This screening covered 8 films with (100) faces that contain germanium. Their mean nearest-neighbour distance and surface energy were computed with PET-OMAD-S in UPET and are collected in the table.

| crystal | crystal structure | film | mean nearest-neighbour distance (Å) | surface energy (J/m²) |
|---|---|---|---|---|
| CaPd2Ge2(100) | I4/mmm | 8.5 Å | 2.5677 | 1.01 |
| YAlGe(100) | Cmcm | 4.1 Å | 2.7028 | 1.27 |
| Pd2SiGe(100) | Pmn2_1 | 3.5 Å | 2.3325 | 1.29 |
| TiSiGe(100) | Fdd2 | 4.9 Å | 2.3706 | 1.45 |
| Si5Ge2C3(100) | C2 | 11.4 Å | 1.9957 | 1.84 |
| WMoSi2Ge2(100) | Cmmm | 9.3 Å | 2.5643 | 1.87 |
| Hf3Ge2(100) | P4/mbm | 7.1 Å | 2.6700 | 2.16 |
| W3Si5Ge(100) | Fmm2 | 6.8 Å | 2.5470 | 2.18 |

At the two ends of the mean nearest-neighbour distance range stand YAlGe(100), at the top with 2.7028 Å, and Si5Ge2C3(100), at the bottom with 1.9957 Å. Set against the surface energy, the mean nearest-neighbour distance of these crystals shows no evident trend. Si5Ge2C3(100) and WMoSi2Ge2(100) have nearly the same surface energy (1.84 J/m² and 1.87 J/m²), but their mean nearest-neighbour distance differs clearly: 1.9957 Å against 2.5643 Å.